### Computed values of elastic constant C13, bulk modulus and minimum direct gap for crystals of four elements

My calculations with PBE in VASP gave the elastic constant C13, bulk modulus and minimum direct gap of the 10 crystals of four elements shown in the table.

| crystal | C13 (GPa) | bulk modulus (GPa) | minimum direct gap (eV) |
|---|---|---|---|
| Ba2TaAlO6 (P4/mmm) | 99.5 | 153.96 | 1.364 |
| Na2LiSbI6 (P4/m) | 9.7 | 13.01 | 0.230 |
| GaBPN (P3m1) | 42.8 | 155.05 | 0.425 |
| Al3In2SbAs4 (R3m) | 28.6 | 54.82 | 0.146 |
| Mg2TiGeO6 (R3) | 82.6 | 164.61 | 3.210 |
| Mg2SiSnN4 (I-4) | 122.1 | 144.40 | 2.325 |
| Al4GaAs4P (R3m) | 33.4 | 68.92 | 1.246 |
| Mg2ZnCdO4 (P4/mmm) | 105.8 | 145.82 | 2.023 |
| MgZnSn2O6 (R3) | 77.4 | 141.41 | 1.952 |
| K2Ca2BiAs (P4mm) | 13.2 | 18.74 | 0.990 |

There is a rough trend in the table. The crystals with a higher elastic constant C13 usually also have a larger minimum direct gap. For Mg2ZnCdO4 and Mg2TiGeO6, the relation is reversed. The elastic constant C13 of Mg2ZnCdO4 is higher (105.8 GPa against 82.6 GPa), but its minimum direct gap is smaller (2.023 eV against 3.210 eV).